### Crystals that contain nitrogen and their elastic constant C11, minimum optical phonon frequency and density

Each of the 8 crystals that contain nitrogen below appears with its elastic constant C11, minimum optical phonon frequency and density, computed with PBEsol+D3 in SIESTA 5.4.2.

```json
[
  {"crystal": "Li4NF (I4_1/a)", "C11 (GPa)": 94.0, "min. optical phonon at Γ (cm⁻¹)": 123, "density (g/cm³)": 1.76},
  {"crystal": "SiBPN4 (R3)", "C11 (GPa)": 434.0, "min. optical phonon at Γ (cm⁻¹)": 162, "density (g/cm³)": 2.51},
  {"crystal": "MgGeN2 (P3m1)", "C11 (GPa)": 239.2, "min. optical phonon at Γ (cm⁻¹)": 145, "density (g/cm³)": 4.30},
  {"crystal": "ZnSiN2 (R3m)", "C11 (GPa)": 331.4, "min. optical phonon at Γ (cm⁻¹)": 149, "density (g/cm³)": 4.88},
  {"crystal": "LiZnN (half-Heusler)", "C11 (GPa)": 262.1, "min. optical phonon at Γ (cm⁻¹)": 369, "density (g/cm³)": 5.10},
  {"crystal": "MgGeN2 (R-3m)", "C11 (GPa)": 449.9, "min. optical phonon at Γ (cm⁻¹)": 221, "density (g/cm³)": 5.46},
  {"crystal": "CuAsN2 (I-42d)", "C11 (GPa)": 207.4, "min. optical phonon at Γ (cm⁻¹)": 83, "density (g/cm³)": 6.21},
  {"crystal": "CuSbN2 (I-42d)", "C11 (GPa)": 156.7, "min. optical phonon at Γ (cm⁻¹)": 64, "density (g/cm³)": 6.68}
]
```

Where the elastic constant C11 is higher, the minimum optical phonon frequency is in most cases higher too. One case against the tendency: SiBPN4, with a higher elastic constant C11 than LiZnN (434.0 GPa against 262.1 GPa), has a minimum optical phonon frequency of 162 cm⁻¹, which is lower than the 369 cm⁻¹ of LiZnN. The elastic constant C11 ranges from 94.0 GPa for Li4NF to 449.9 GPa for MgGeN2 (R-3m).